### Calculated surface energy, density of states near the Fermi level and maximum atomic spin moment for films that contain nickel

This section reports calculated surface energy, density of states near the Fermi level and maximum atomic spin moment for 12 films that contain nickel. All values come from PBE calculations carried out in GPAW.

| crystal | crystal structure | film | surface energy (J/m²) | DOS within 0.2 eV of the Fermi level (states/eV per atom) | max. spin moment of an atom (μB) |
|---|---|---|---|---|---|
| MnNi2Ge(110) | Heusler | 8.2 Å | 1.3 | 0.67 | 3.76 |
| MnInNi2(110) | Heusler | 8.6 Å | 1.3 | 0.66 | 3.72 |
| MnNiAs(110) | half-Heusler | 6.0 Å | 1.3 | 0.47 | 3.72 |
| FeNi2Pt(110) | Pmmm | 6.4 Å | 1.7 | 1.02 | 3.01 |
| Fe3Co2Ni(010) | Cmmm | 5.8 Å | 2.3 | 1.07 | 2.91 |
| FeNi(11-20) | R-3m | 7.6 Å | 2.2 | 1.10 | 2.91 |
| Fe2Ni(10-10) | P-3m1 | 14.0 Å | 2.2 | 1.09 | 2.83 |
| Co3NiCu2(100) | C2/m | 8.3 Å | 1.8 | 1.31 | 1.77 |
| NiO(001) | rock salt | 12.6 Å | 0.7 | 0.74 | 1.40 |
| CoNiSi(110) | half-Heusler | 7.6 Å | 1.4 | 1.06 | 0.88 |
| Ni3Pd(100) | Pmmn | 6.3 Å | 1.6 | 2.03 | 0.86 |
| NiCu(11-20) | R-3m | 5.0 Å | 2.0 | 1.25 | 0.54 |

At 2.03 states/eV per atom, the density of states near the Fermi level of Ni3Pd(100) exceeds that of every other entry, and at 0.47 states/eV per atom, the density of states near the Fermi level of MnNiAs(110) is below all the rest. The density of states near the Fermi level and the maximum atomic spin moment broadly move in opposite directions: entries whose density of states near the Fermi level is higher mostly have a maximum atomic spin moment that is smaller.

FeNi(11-20) and NiO(001) illustrate an exception: the density of states near the Fermi level of FeNi(11-20) (1.10 states/eV per atom) is higher than that of NiO(001) (0.74 states/eV per atom), but the maximum atomic spin moment of FeNi(11-20) (2.91 μB) is larger than that of NiO(001) (1.40 μB). If the table is divided according to whether the crystals contain manganese, the 3 that do have a mean density of states near the Fermi level of 0.60 states/eV per atom and the rest 1.19 states/eV per atom.